The effective electron mass and effective hole mass of crystals of four elements

Using VASP 6.6.1 with r2SCAN, the effective electron mass and effective hole mass were computed for 8 crystals of four elements. The table below summarises the results. Before these calculations, the structures had been relaxed using PBE.

| crystal | electron mass (mₑ) | hole mass (mₑ) |
|---|---|---|
| LaLuGa2O6 (P4/mmm) | 0.569 | 0.89 |
| Ge3PbSe3S (R3m) | 0.295 | 0.18 |
| Cd10TeSe8S (C222) | 0.092 | 0.23 |
| Y2AlGaO6 (R-3) | 0.583 | 1.10 |
| LuYSi2O7 (C2) | 0.490 | 2.75 |
| SrLuGaO4 (I4mm) | 0.356 | 1.51 |
| Nb2MnCoSb2 (R3m) | 0.308 | 0.61 |
| SiGe3Pb4C8 (I-4m2) | 0.083 | 0.15 |

The effective electron mass ranged from 0.083 mₑ for SiGe3Pb4C8 to 0.583 mₑ for Y2AlGaO6. Crystals with a larger effective electron mass tended to have a larger effective hole mass as well. Compared with SrLuGaO4, LaLuGa2O6 had a larger effective electron mass, 0.569 mₑ against 0.356 mₑ, and yet a smaller effective hole mass, 0.89 mₑ against 1.51 mₑ, contrary to the tendency. Splitting the table gave a mean effective electron mass of 0.499 mₑ for the 4 crystals that contain oxygen and of 0.195 mₑ for the others.